**Band gap and ionisation energy of films that contain oxygen**

The table below lists the band gap and ionisation energy of 13 films that contain oxygen, as calculated with PBEsol in VASP 6.6.1. Before the present calculations, all structures were relaxed with PBE.

| crystal | crystal structure | film | band gap (eV) | ionisation energy (eV) |
|---|---|---|---|---|
| Y2O3(0001) | R-3c | 5.1 Å | 2.15 | 3.401 |
| HfSnO4(001) | P2_1/c | 8.1 Å | 2.15 | 6.582 |
| ScAlO3(11-20) | R3c | 10.2 Å | 3.86 | 6.740 |
| HfSiO4(110) | F-43m | 8.7 Å | 0.78 | 5.914 |
| HfO2(100) | Pca2_1 | 10.5 Å | 4.05 | 7.083 |
| MgZn2O3(010) | – | 15 Å, Zn at the surface | 1.50 | 6.162 |
| TiO2(010) | Pbca | 4.6 Å | 3.27 | 8.100 |
| SiGeO4(010) | P2_12_12 | 9.4 Å | 3.00 | 7.451 |
| Mg2Ti3O8(100) | C2/m | 9.7 Å | 3.05 | 6.155 |
| Al2O3(10-11) | R-3c | 6.0 Å | 4.69 | 8.172 |
| TaNO(001) | P2_1/c | 7.7 Å | 1.90 | 6.890 |
| Bi2TeO2(101) | I4/mmm | 3.8 Å | 0.90 | 4.683 |
| ScNbO4(001) | I4_1/a | 10.6 Å | 3.26 | 7.649 |

The ionisation energy ranges from 3.401 eV for Y2O3(0001) to 8.172 eV for Al2O3(10-11). In general, a larger band gap goes together with a higher ionisation energy. Mg2Ti3O8(100) and TaNO(001) form an exception: with band gap values of 3.05 eV and 1.90 eV, the ionisation energy of Mg2Ti3O8(100) (6.155 eV) is lower than that of TaNO(001) (6.890 eV).